Using GPAW at the HSE06@PBE level, we obtain the electron affinity, ionisation energy and band gap of 12 films with (110) faces, listed in the table. Before these calculations, we relax the crystal structures with r2SCAN.

```
crystal       crystal structure             film  electron affinity (eV)  ionisation energy (eV)  band gap (eV)
Cs2Te3(110)              Cmc2_1            6.9 Å                     2.6                   4.427          1.865
SiO2(110)                rutile            8.9 Å                     3.4                   9.093          5.678
InAgS2(110)               I-42d            6.3 Å                     4.1                   6.648          2.564
ZnS(110)            zinc blende           11.6 Å                     3.3                   6.872          3.530
SrCl2(110)             fluorite           22.0 Å                     1.3                   7.149          5.873
Cd3SeS2(110)             Cmc2_1           18.8 Å                     4.4                   6.530          2.139
SrS(110)              rock salt           12.7 Å                     1.7                   4.834          3.137
NaNO2(110)                 Imm2           12.1 Å                     2.6                   7.008          4.408
AlPO4(110)               C222_1           10.2 Å                     2.3                   9.440          7.163
SiC(110)            zinc blende  7.7 Å, H-capped                     2.7                   5.694          3.026
SnSiO4(110)              C222_1           10.2 Å                     5.4                   9.703          4.339
TlI(110)              CsCl type           14.9 Å                     3.6                   5.961          2.359
```

Sorting by band gap, we find that the ionisation energy mostly rises along with it. A comparison of SrCl2(110) and SnSiO4(110) runs against this tendency. SrCl2(110) has the larger band gap of the two (5.873 eV against 4.339 eV), while its ionisation energy (7.149 eV) is lower than that of SnSiO4(110) (9.703 eV).